Table of elastic constant C33, density and Debye temperature for crystals that contain platinum

Here we look at 10 crystals that contain platinum. The table shows their elastic constant C33, density and Debye temperature. We calculated these values with PET-OMat-S, using UPET 0.3.1.

| crystal | structure | C33 (GPa) | density (g/cm³) | elastic Debye temperature (K) |
|---|---|---|---|---|
| Ni3PdPt4 | P4mm | 260 | 15.9 | 298 |
| FeNi3PdPt3 | P-4m2 | 269 | 14.3 | 326 |
| Cu3Pt2 | R-3m | 257 | 14.2 | 307 |
| CoNi2Pt | R-3m | 360 | 12.5 | 402 |
| MnCuPt | P3m1 | 236 | 12.3 | 282 |
| Fe5Co2PdPt2 | P4/mmm | 255 | 11.4 | 371 |
| NiCu6Pt | P-6m2 | 272 | 10.8 | 315 |
| Y2Pt2BiSb | R3m | 160 | 10.0 | 246 |
| Al4CoNiPt2 | P4/mmm | 214 | 9.6 | 359 |
| MnPtTe2 | P-3m1 | 102 | 9.4 | 148 |

Now compare the density with the elastic constant C33. Crystals with a higher density mostly have a higher elastic constant C33 as well. This is a tendency, not a strict rule. The trend has exceptions, and Ni3PdPt4 and CoNi2Pt are one example. Ni3PdPt4 has a higher density than CoNi2Pt (15.9 g/cm³ versus 12.5 g/cm³). Still, the elastic constant C33 of Ni3PdPt4 is lower (260 GPa versus 360 GPa).